The table below lists the magnetocrystalline anisotropy per volume, orbital moment of the most magnetic element and degree of spin polarisation near the Fermi level of 7 crystals of two elements, all calculated with PBEsol in the unnamed plane-wave code.

```
crystal   structure  magnetic anisotropy per volume, positive for an easy axis (MJ/m³)  orbital moment of the most magnetic element (μB)  degree of spin polarisation (%)
Mn3Ge      P6_3/mmc                                                               -2.1                                             0.014                               52
Mn4N          Pm-3m                                                                0.0                                             0.023                               59
CrPt3    Cu3Au type                                                                0.0                                             0.151                               58
CoPt7         Fm-3m                                                                0.0                                             0.020                               33
AlFe7        I4/mmm                                                               -0.3                                             0.048                               14
Mn3Si      P6_3/mmc                                                               -2.0                                             0.015                               44
AlFe3         Fm-3m                                                                0.0                                             0.054                               32
```

As a rule of thumb for this table, the orbital moment of the most magnetic element is higher in crystals whose magnetocrystalline anisotropy per volume is higher. CoPt7 and AlFe7 go against this. Although CoPt7 has the higher magnetocrystalline anisotropy per volume of the two, 0.0 MJ/m³ against -0.3 MJ/m³, its orbital moment of the most magnetic element is lower, 0.020 μB against 0.048 μB. The orbital moment of the most magnetic element spans from 0.014 μB for Mn3Ge to 0.151 μB for CrPt3. If we split the table, the 3 crystals that contain manganese come to a mean orbital moment of the most magnetic element of 0.017 μB, compared with 0.068 μB for the others.